### Crystals that contain zinc: calculated formation energy, minimum optical phonon frequency, maximum zone-centre phonon frequency without LO shift and volume per atom

For 11 crystals that contain zinc, the formation energy, minimum optical phonon frequency, maximum zone-centre phonon frequency without LO shift and volume per atom were calculated with PET-MAD-S 1.6 using UPET, and the results are collected in the table below.

\begin{tabular}{lrrrrr}
\hline
crystal & structure & formation energy (eV/atom) & min. optical phonon at Γ (cm⁻¹) & max. phonon at Γ, no LO shift (cm⁻¹) & volume per atom (Å³) \\
\hline
ZnSnTe2 & P-4m2 & -0.2133 & 30.30 & 160 & 36.2 \\
Zn5Te4Se & Cm & -0.6406 & 53.38 & 205 & 27.3 \\
CaZnSeS & R3m & -1.4470 & 41.87 & 301 & 26.9 \\
LaZnHg2 & Heusler & -0.3862 & 76.45 & 124 & 23.5 \\
CdZnS2 & P3m1 & -0.8936 & 52.10 & 328 & 22.4 \\
LiZnPS4 & I-4 & -0.8294 & 91.18 & 530 & 21.4 \\
CaZnBiF & P4/nmm & -1.7741 & 30.62 & 255 & 21.0 \\
ZnSiP2 & I-42d & -0.4080 & 106.65 & 467 & 18.9 \\
LiZnAl & P4mm & -0.0122 & 135.17 & 362 & 16.6 \\
RbZnF3 & cubic perovskite & -2.8427 & 124.61 & 376 & 13.8 \\
CaZn2N2 & P-3m1 & -0.5772 & 154.06 & 467 & 12.3 \\
\hline
\end{tabular}

On the whole, the minimum optical phonon frequency tends to fall as the volume per atom rises. Compare Zn5Te4Se with CaZnBiF: the former has the larger volume per atom, at 27.3 Å³ against 21.0 Å³, but its minimum optical phonon frequency of 53.38 cm⁻¹ is higher than the 30.62 cm⁻¹ of CaZnBiF. Of the crystals listed, CaZn2N2 has the highest minimum optical phonon frequency (154.06 cm⁻¹) and ZnSnTe2 the lowest (30.30 cm⁻¹).